Surface energy and density of states near the Fermi level in films with (100) faces that contain boron

For 11 films with (100) faces that contain boron, the surface energy and density of states near the Fermi level given below were calculated with PBEsol, using VASP.

```
crystal        crystal structure   film  surface energy (J/m²)  DOS within 0.2 eV of the Fermi level (states/eV per atom)
FeCoB2(100)                I-4m2  5.8 Å                   3.57                                                      0.705
OsB2(100)                   Pmmn  7.2 Å                   2.89                                                      0.316
AlFe2B2(100)                Cmmm  8.7 Å                   3.28                                                      0.664
V3B4(100)                   Immm  4.4 Å                   4.18                                                      0.572
ScTaB2(100)               Pmn2_1  4.7 Å                   2.86                                                      0.556
CoB(100)                    Pnma  7.6 Å                   3.51                                                      0.665
LaRh2B2C(100)             I4/mmm  3.9 Å                   1.98                                                      0.413
NiB(100)                    Cmcm  8.7 Å                   2.70                                                      0.401
CoNiB2(100)               Pmn2_1  5.9 Å                   3.17                                                      0.609
LuNi2B2C(100)             I4/mmm  6.9 Å                   2.56                                                      0.504
MnCoB2(100)               Pmn2_1  4.5 Å                   3.44                                                      0.556
```

The surface energy ranges from 1.98 J/m² for LaRh2B2C(100) to 4.18 J/m² for V3B4(100). A higher surface energy tends to accompany a higher density of states near the Fermi level, though not in every case. OsB2(100) departs from this tendency: its surface energy is higher than that of LuNi2B2C(100) (2.89 J/m² against 2.56 J/m²), yet its density of states near the Fermi level is lower (0.316 states/eV per atom against 0.504 states/eV per atom). The tendency is also not followed by V3B4(100) relative to AlFe2B2(100): with a higher surface energy (4.18 J/m² as opposed to 3.28 J/m²), V3B4(100) has a lower density of states near the Fermi level (0.572 states/eV per atom as opposed to 0.664 states/eV per atom).